The table lists 9 crystals of space group Fm-3m that contain gold with their density, formation energy and mean nearest-neighbour distance. All values were calculated with r2SCAN in VASP.

```
crystal,density (g/cm³),formation energy (eV/atom),mean nearest-neighbour distance (Å)
K2YAuCl6,3.207,-1.896,2.8479
Cs2AuSbCl6,4.341,-1.375,2.8811
K2AuSbCl6,3.424,-1.270,2.8573
K2AuPCl6,3.355,-1.125,2.6666
In3Au,9.492,0.016,3.1332
Au3Sn,15.242,0.027,2.9281
AuPt7,20.829,0.027,2.8030
Au3W,18.959,0.594,2.8036
AuW3,18.997,0.600,2.7697
```

- Among these crystals, the formation energy is highest for AuW3 (0.600 eV/atom). It is lowest for K2YAuCl6 (-1.896 eV/atom).
- A higher density tends to go with a higher formation energy. The rule does not hold for every pair.
- Cs2AuSbCl6 and K2AuPCl6 form an exception. The density of Cs2AuSbCl6 is 4.341 g/cm³, against 3.355 g/cm³ for K2AuPCl6. The formation energy of Cs2AuSbCl6 is -1.375 eV/atom, which is lower than the -1.125 eV/atom of K2AuPCl6.
- The mean formation energy is -1.417 eV/atom for the 4 crystals that contain chlorine. It is 0.253 eV/atom for the remaining crystals.

Whether all of these crystals can be produced is not settled by these calculations. Some are known only as computed structures.